This table holds calculated values of the lattice parameter b, lattice parameter c and density of states near the Fermi level for 11 crystals of space group Cmmm that contain nitrogen. All calculations used PBEsol and were run in VASP 6.6.1.

| crystal | b (Å) | c (Å) | DOS within 0.2 eV of the Fermi level (states/eV per atom) |
|---|---|---|---|
| Zr3NbN4 | 9.0137 | 3.185 | 0.37 |
| Ti3MoN4 | 8.4514 | 2.984 | 0.43 |
| ZrV3N4 | 8.4280 | 2.989 | 0.69 |
| Hf3MoN4 | 8.8936 | 3.160 | 0.26 |
| YScGa2N4 | 8.9972 | 3.182 | 0.09 |
| Zr3MoN4 | 8.9773 | 3.194 | 0.32 |
| Mn2Co2N | 6.3849 | 2.755 | 0.73 |
| HfTi3N4 | 8.5797 | 3.039 | 0.40 |
| Hf3NbN4 | 8.9322 | 3.152 | 0.35 |
| ScGa2InN4 | 8.8339 | 3.145 | 0.09 |
| Y3ZrN4 | 9.5220 | 3.360 | 0.14 |

As a rule, the density of states near the Fermi level tends to be lower where the lattice parameter b is larger. Against the tendency, the density of states near the Fermi level of Zr3NbN4 is higher than that of ScGa2InN4 (0.37 states/eV per atom against 0.09 states/eV per atom), even though Zr3NbN4 has the larger lattice parameter b (9.0137 Å against 8.8339 Å). Down one group (Ti3MoN4 0.43 states/eV per atom, Zr3MoN4 0.32 states/eV per atom, Hf3MoN4 0.26 states/eV per atom), the density of states near the Fermi level decreases without exception.